I calculated the minimum direct gap, surface energy and electron affinity of 8 films that contain oxygen with PBEsol in VASP, and the results are in the table below.

| crystal | crystal structure | film | minimum direct gap (eV) | surface energy (J/m²) | electron affinity (eV) |
|---|---|---|---|---|---|
| SiGeO4(100) | Pmn2_1 | 7.0 Å | 1.038 | 2.51 | 5.91 |
| GaSiO3(10-10) | P-31m | 8.1 Å | 3.055 | 1.34 | 4.37 |
| Ti2N2O(010) | Cc | 7.7 Å | 1.763 | 1.30 | 4.62 |
| CdSnO3(11-20) | R-3 | 11.0 Å | 1.093 | 1.21 | 5.79 |
| Ba2LaTaO6(010) | C2/m | 6.0 Å | 2.333 | 1.00 | 2.29 |
| AlInCdO4(11-20) | R3m | 6.6 Å | 1.403 | 0.92 | 4.82 |
| MgWO4(110) | I4_1/amd | 7.1 Å | 3.814 | 0.65 | 3.40 |
| NaSbO2(001) | C2/c | 4.4 Å | 2.422 | 0.40 | 2.52 |

MgWO4(110) has the largest minimum direct gap in the table, 3.814 eV, and SiGeO4(100) the smallest, 1.038 eV. On the whole, the minimum direct gap tends to be smaller where the electron affinity is larger. Compare GaSiO3(10-10) and Ba2LaTaO6(010): the electron affinity is larger for GaSiO3(10-10) (4.37 eV, against 2.29 eV), but the minimum direct gap is larger (3.055 eV, against 2.333 eV).